Calculated effective hole masses of crystals that contain oxygen

Using SIESTA, PBE+U calculations were carried out for 13 crystals that contain oxygen. The table holds their calculated effective hole masses. The geometries came from an earlier relaxation with r2SCAN. The mean atomic mass in the table was not a calculated result but followed from the formula.

| crystal | mean atomic mass (u) | hole mass (mₑ) |
|---|---|---|
| ZrHf2GeO8 (Pmm2) | 54.07 | 2.977 |
| ScInCu2O4 (P2/m) | 43.86 | 2.886 |
| KScTi2O6 (Pmm2) | 27.58 | 2.181 |
| HfTi3O8 (Cmmm) | 37.51 | 2.162 |
| SnSiO4 (P-3m1) | 35.13 | 2.120 |
| KScHf2O6 (Amm2) | 53.70 | 1.786 |
| MnO2 (P4_2nm) | 28.98 | 1.652 |
| HfSiO4 (P-3m1) | 45.10 | 1.374 |
| Sr3ZrTi2O9 (Cmmm) | 39.59 | 1.234 |
| SrTiAl2O6 (I-42m) | 28.54 | 1.040 |
| BaCu2O2 (I4_1/amd) | 59.28 | 0.998 |
| CaCu2O2 (I4_1/amd) | 39.83 | 0.655 |
| PbTiO3 (cubic perovskite) | 60.61 | 0.436 |

Sorting by the effective hole mass did not bring the mean atomic mass into any clear order here. The mean effective hole mass was 2.284 mₑ for the 3 crystals that contain scandium and 1.465 mₑ for all other entries.